Each row is one of 7 films that contain fluorine. The columns hold the ionisation energy, electron affinity, mean nearest-neighbour distance and band gap. We calculated them in SIESTA with PBEsol+D3.

```
crystal	crystal structure	film	ionisation energy (eV)	electron affinity (eV)	mean nearest-neighbour distance (Å)	band gap (eV)
Li4NF(001)	I4_1/a	9.8 Å	2.076	0.803	1.90	1.3
Sn2IF3(110)	Cmcm	8.1 Å	5.517	2.699	2.37	2.8
ZnF2(110)	rutile	13.6 Å	8.162	4.771	1.98	3.4
CaCdF4(100)	Pmmn	5.8 Å	6.559	2.785	2.28	3.8
BaIF(100)	P4/nmm	11.5 Å	4.910	0.765	2.88	4.1
NaAsF6(001)	Fm-3m	4.0 Å	9.321	4.427	1.84	4.9
MgF2(100)	rutile	11.7 Å	9.241	2.925	1.97	6.3
```

The electron affinity spans a range from 0.765 eV for BaIF(100) to 4.771 eV for ZnF2(110). Crystals with a larger electron affinity tend to have a higher ionisation energy as well. Li4NF(001) and BaIF(100) break the pattern. Li4NF(001) has the larger electron affinity, at 0.803 eV against 0.765 eV. Its ionisation energy, 2.076 eV, is lower than the 4.910 eV of BaIF(100).